This table records the maximum shift of a host atom and outward shift of the neighbours obtained for 10 point defects in crystals that contain hafnium. All values were calculated with PBEsol in VASP.

```
crystal    crystal structure                                                                         defect  max. shift of a host atom (Å)  mean outward shift of neighbours (Å)
HfSnO4                  Cmmm  Sn-on-Hf antisite, −0.75% biaxial strain in the (001) plane, cell of 24 atoms                           0.01                                 0.004
Hf2N2O                I4/mmm                                                   Hf vacancy, cell of 24 atoms                           0.14                                 0.109
HfSiSe                  Pmmn     Se-on-Hf antisite, −1% biaxial strain in the (100) plane, cell of 24 atoms                           0.17                                 0.076
ZrHf2TiO8                 Pm                                     Hf vacancy (site 1 of 2), cell of 23 atoms                           1.35                                 0.229
HfNiGe                 I-4m2     Ni-on-Hf antisite, +2% biaxial strain in the (001) plane, cell of 24 atoms                           0.07                                -0.044
HfBrN                      –                                             N vacancy, sheet, cell of 23 atoms                           0.10                                 0.045
ZrHf2NbO8               Amm2                                      O vacancy (site 2 of 6), cell of 23 atoms                           0.28                                -0.272
Zr2HfTiO8                I-4                                     Zr vacancy (8-fold site), cell of 23 atoms                           0.48                                 0.209
ZrHfTiN3                P3m1                                            Ti-on-Zr antisite, cell of 24 atoms                           0.06                                -0.053
HfTiO4                 I-4m2                                                   Hf vacancy, cell of 29 atoms                           0.47                                 0.163
```

At 0.229 Å, the Hf vacancy in ZrHf2TiO8 showed the largest outward shift of the neighbours of the table. The O vacancy in ZrHf2NbO8 showed the smallest outward shift of the neighbours, at -0.272 Å. As a tendency, the outward shift of the neighbours was larger for crystals with a larger maximum shift of a host atom. The O vacancy in ZrHf2NbO8 and the Sn-on-Hf antisite in HfSnO4 did not follow this tendency. The O vacancy in ZrHf2NbO8 had the larger maximum shift of a host atom of the two (0.28 Å against 0.01 Å), but its outward shift of the neighbours of -0.272 Å was smaller than the 0.004 Å of the Sn-on-Hf antisite in HfSnO4.